Each of the 6 films with (100) faces that contain nickel below appears with its density of states near the Fermi level and work function. The values come from calculations with WC in SIESTA 5.4.2. The crystal structures rest on a relaxation with PBE, carried out before the present calculations.

```
crystal        crystal structure    film  DOS within 0.2 eV of the Fermi level (states/eV per atom)  work function (eV)
VNi3(100)                 I4/mmm   3.5 Å                                                        1.6                4.40
Ni3Te2(100)               P2_1/m  12.2 Å                                                        1.0                4.29
TiNi4W(100)                 C2/m  15.7 Å                                                        0.9                4.33
CoNiSiGe(100)               P2_1   4.6 Å                                                        0.7                4.54
NiPtSiGe(100)             Pmn2_1   7.1 Å                                                        0.5                4.64
NiPdSi2(100)                P2_1   4.5 Å                                                        0.4                4.79
```

On the whole, the density of states near the Fermi level falls as the work function rises: where the work function is larger, the density of states near the Fermi level is mostly lower. Compare VNi3(100) with Ni3Te2(100): the work function of VNi3(100), 4.40 eV, exceeds that of Ni3Te2(100), 4.29 eV, yet the density of states near the Fermi level of VNi3(100), 1.6 states/eV per atom, is higher than the 1.0 states/eV per atom of Ni3Te2(100). A mean work function of 4.66 eV characterizes the 3 crystals that contain silicon, while the remaining crystals average 4.34 eV.